A worked example: work function and density of states near the Fermi level in films that contain silicon

Here we look at 15 films that contain silicon. For each one, the work function and density of states near the Fermi level were computed with r2SCAN, using the unnamed code, and the results are collected in the table. Before these calculations, the crystal structures had been relaxed with a different method, PBE.

```
crystal             crystal structure                    film  work function (eV)  DOS within 0.2 eV of the Fermi level (states/eV per atom)
HfSi(100)                        Pnma                   6.9 Å                 2.8                                                      0.397
Ba3Al2Si2(010)                   Immm                  10.2 Å                 2.8                                                      0.639
LaSiGe(100)                     I-4m2                   6.4 Å                 3.5                                                      0.517
CaSi2(11-20)                     R-3m                   7.8 Å                 3.6                                                      0.244
WSiSn(0001)                         –  9 Å, Sn at the surface                 3.6                                                      0.625
LaZnNiSi(100)                    Cmmm                   8.3 Å                 3.7                                                      0.550
TiVSi2Ge2(110)                   F222                   8.4 Å                 4.1                                                      0.713
TaWSi2Ge2(100)                   C2/m                   4.1 Å                 4.5                                                      0.763
MoSiGe(100)                    Pmn2_1                   3.4 Å                 4.5                                                      0.456
CoNi2Si6(100)                  I4/mmm                   3.8 Å                 4.5                                                      0.479
HfTiSi2Ge2(110)                  F222                   4.4 Å                 4.6                                                      0.531
WMoSi4(100)                      C2/m                   4.1 Å                 4.8                                                      0.729
Si2Ge5C3(11-20)                   R3m                   5.2 Å                 4.8                                                      0.273
NiPtSi2(010)                   Pmc2_1                   5.9 Å                 4.8                                                      0.625
Si3Ge2Sn2C3(11-20)                R3m                   5.4 Å                 4.9                                                      0.442
```

It is worth checking whether work function and density of states near the Fermi level are related. In this table they show no clear connection.